The following table holds calculated densities of states near the Fermi level for 14 crystals that contain titanium. The calculations used LDA and were run in ABINIT 10.8.3. Relaxation of the crystal structures had been done with r2SCAN before the present calculations. Mean atomic masses are given by the formula of each crystal and are not calculated results.

| crystal | structure | DOS within 0.2 eV of the Fermi level (states/eV per atom) | mean atomic mass (u) |
|---|---|---|---|
| ZrTiW2C4 | C2/m | 0.32 | 69.4 |
| ZrHfTiN3 | P3m1 | 0.35 | 59.9 |
| TiCu6W | Pmm2 | 0.40 | 76.6 |
| ZrTiN2 | R-3m | 0.40 | 41.8 |
| Hf2Ti3N5 | I4/mmm | 0.41 | 57.1 |
| TiNbN2 | R-3m | 0.43 | 42.2 |
| TiNbN2 | I4_1/amd | 0.46 | 42.2 |
| TiNbN2 | P4/mmm | 0.48 | 42.2 |
| TiTaCu6 | Pmm2 | 0.48 | 76.3 |
| TiNbAlW | P4mm | 0.57 | 87.9 |
| TiH2 | fluorite | 0.58 | 16.6 |
| TiTaAlW | P4mm | 0.58 | 109.9 |
| TiAlWMo | P4mm | 0.60 | 88.7 |
| TiNbN2 | Pmm2 | 0.62 | 42.2 |

No crystal here exceeds TiNbN2 (Pmm2) in density of states near the Fermi level, and none falls below ZrTiW2C4. Between density of states near the Fermi level and mean atomic mass, the values in the table reveal no clear connection.

Among the crystals, 3 contain zirconium. Their densities of states near the Fermi level average 0.36 states/eV per atom, those of the others 0.51 states/eV per atom. TiNbAlW and TiH2 have nearly the same density of states near the Fermi level, 0.57 states/eV per atom and 0.58 states/eV per atom, but clearly different mean atomic mass: 87.9 u against 16.6 u.